### Results for sheets that contain tungsten: density of states near the Fermi level, work function and mean nearest-neighbour distance

For 8 sheets that contain tungsten, the table gives the density of states near the Fermi level, work function and mean nearest-neighbour distance as calculated with PBE. The calculations were run in CP2K.

```
crystal  DOS within 0.2 eV of the Fermi level (states/eV per atom)  work function (eV)  mean nearest-neighbour distance (Å)
WSnSe4                                                       0.355               5.347                               2.5885
ReWSe4                                                       0.425               4.248                               2.5307
NbWSe3S                                                      0.638               5.510                               2.5066
Ta4WS10                                                      0.507               5.876                               2.4566
WSnS4                                                        0.339               5.943                               2.4514
NbW3S8                                                       0.287               5.822                               2.4211
NbWO4                                                        0.332               7.144                               2.0318
NbW3O8                                                       0.112               7.292                               2.0315
```

The mean nearest-neighbour distance mostly follows the density of states near the Fermi level, so that a higher density of states near the Fermi level tends to come with a larger mean nearest-neighbour distance. This does not hold for NbWSe3S and WSnSe4. Although NbWSe3S has the higher density of states near the Fermi level of the two (0.638 states/eV per atom against 0.355 states/eV per atom), its mean nearest-neighbour distance is smaller, at 2.5066 Å against 2.5885 Å. If only the 3 crystals that contain selenium are considered, the mean density of states near the Fermi level is 0.473 states/eV per atom. The remaining crystals give a mean of 0.315 states/eV per atom.